Calculated maximum gap near the Fermi level and substitution energy of point defects in crystals that contain copper

We calculate the maximum gap near the Fermi level and substitution energy of 13 point defects in crystals that contain copper. We use PBE and run the calculations in VASP. The table below shows the results.

\begin{tabular}{lrrrr}
\hline
crystal & crystal structure & defect & max. gap near the Fermi level (eV) & substitution energy (eV) \\
\hline
SrCu2O2 & I4\_1/amd & Ba-doped, cell of 30 atoms & 1.8 & 0.127 \\
NbCu3Se4 & P-43m & As-doped, cell of 32 atoms & 1.2 & 1.583 \\
CuI & zinc blende & Se-doped, cell of 32 atoms & 1.1 & 0.149 \\
AlInCu2O4 & C2/m & Zn-doped, cell of 32 atoms & 1.0 & 3.983 \\
AlInCu2S4 & I-4 & Pb-doped, cell of 32 atoms & 0.6 & 1.885 \\
CuCl & zinc blende & Br-doped, cell of 32 atoms & 0.5 & 0.202 \\
CuInS2 & P6\_3/mmc & Cd-doped, cell of 32 atoms & 0.5 & 0.575 \\
Ba2NaCu2AgO4 & P-1 & Pb-doped, cell of 30 atoms & 0.5 & 1.094 \\
AlCuGe2P4 & I-4 & Si-doped, cell of 32 atoms & 0.4 & 1.345 \\
CuAgS & Cmcm & Mn-doped, +1.5\% biaxial strain in the (001) plane, cell of 24 atoms & 0.3 & 0.281 \\
Cr4AlCuS8 & F-43m & Co-doped, cell of 28 atoms & 0.3 & 1.057 \\
Cu2ZnSnSe4 & I-42m & Ge-doped, cell of 32 atoms & 0.3 & 0.298 \\
Cu2O & Pn-3m & Pd-doped, cell of 48 atoms & 0.2 & 0.480 \\
\hline
\end{tabular}

Ba-doped SrCu2O2 has the largest maximum gap near the Fermi level in the table, at 1.8 eV. Pd-doped Cu2O has the smallest, at 0.2 eV. We find no clear link between the substitution energy and the maximum gap near the Fermi level in these crystals.

We treat the defects as neutral. The energies refer to atoms exchanged with the pure elements.